**Table: mean nearest-neighbour distance and density of crystals of space group Cm**

The table lists mean nearest-neighbour distance and density for 9 crystals of space group Cm, calculated with PBEsol in VASP. Mean atomic mass comes from the formula alone, not from the calculations.

| crystal | mean nearest-neighbour distance (Å) | mean atomic mass (u) | density (g/cm³) |
|---|---|---|---|
| TaNb2Al7Co2 | 2.628 | 56.13 | 6.3 |
| Hg5PbSe4S2 | 2.610 | 132.51 | 7.7 |
| Hg4Se3S | 2.608 | 133.92 | 7.9 |
| W3MoSi7Ge | 2.590 | 76.39 | 9.4 |
| Pt8Si5Ge3 | 2.433 | 119.93 | 12.9 |
| FeRuBi2O6 | 2.016 | 67.09 | 8.8 |
| Mn2NCl | 1.989 | 39.83 | 4.9 |
| AlGa6InN8 | 1.942 | 42.01 | 5.9 |
| Ga4B2As3N3 | 1.932 | 47.27 | 5.4 |

The mean nearest-neighbour distance spans 1.932 Å (Ga4B2As3N3) to 2.628 Å (TaNb2Al7Co2). Crystals with a higher mean atomic mass mostly have a larger mean nearest-neighbour distance. Not every pair follows this. For Pt8Si5Ge3 the mean atomic mass is 119.93 u, for TaNb2Al7Co2 it is 56.13 u, yet the mean nearest-neighbour distance of Pt8Si5Ge3, at 2.433 Å, is smaller than the 2.628 Å of TaNb2Al7Co2. A further exception: Ga4B2As3N3 has the higher mean atomic mass (47.27 u against 39.83 u), yet its mean nearest-neighbour distance is smaller than that of Mn2NCl (1.932 Å against 1.989 Å). Whether every crystal here can actually be made is not settled by calculations of this kind. Some are known only on paper.